Calculated Fermi velocity and density of states near the Fermi level for crystals that contain nickel

For 12 crystals that contain nickel, the table gives the Fermi velocity and density of states near the Fermi level as calculated with LDA in SIESTA. The crystal structures were relaxed beforehand with r2SCAN, a different method from the one used for these values. The mean atomic mass is not a result of the calculations. It follows directly from the formula.

```
crystal      structure  mean Fermi velocity (×10⁵ m/s)  DOS within 0.2 eV of the Fermi level (states/eV per atom)  mean atomic mass (u)
ZrNbNi2             Pm                            1.88                                                       1.10                  75.4
NiIr              Cmmm                            2.92                                                       1.81                 125.5
FeNiPt2         P4/mmm                            2.99                                                       0.96                 126.2
NiH          rock salt                            4.24                                                       0.40                  29.9
NiSe         NiAs type                            4.27                                                       0.65                  68.8
Ni2Si     antifluorite                            4.43                                                       0.68                  48.5
NiRuSi2         P4/mmm                            4.76                                                       0.35                  54.0
NiIrSiGe          Pmm2                            5.54                                                       0.29                  87.9
NiSi              Pmmn                            5.85                                                       0.28                  43.4
AlNiCu            I4mm                            6.61                                                       0.44                  49.7
ZnNi            P4/mmm                            7.06                                                       0.30                  62.0
NiCu2Sn        Heusler                            7.34                                                       0.43                  76.1
```

For the Fermi velocity, the extremes are NiCu2Sn at 7.34 ×10⁵ m/s and ZrNbNi2 at 1.88 ×10⁵ m/s. On the whole, the density of states near the Fermi level is lower where the Fermi velocity is higher. Compare NiCu2Sn with NiIrSiGe. The Fermi velocity of NiCu2Sn is higher (7.34 ×10⁵ m/s against 5.54 ×10⁵ m/s), while its density of states near the Fermi level is higher (0.43 states/eV per atom against 0.29 states/eV per atom).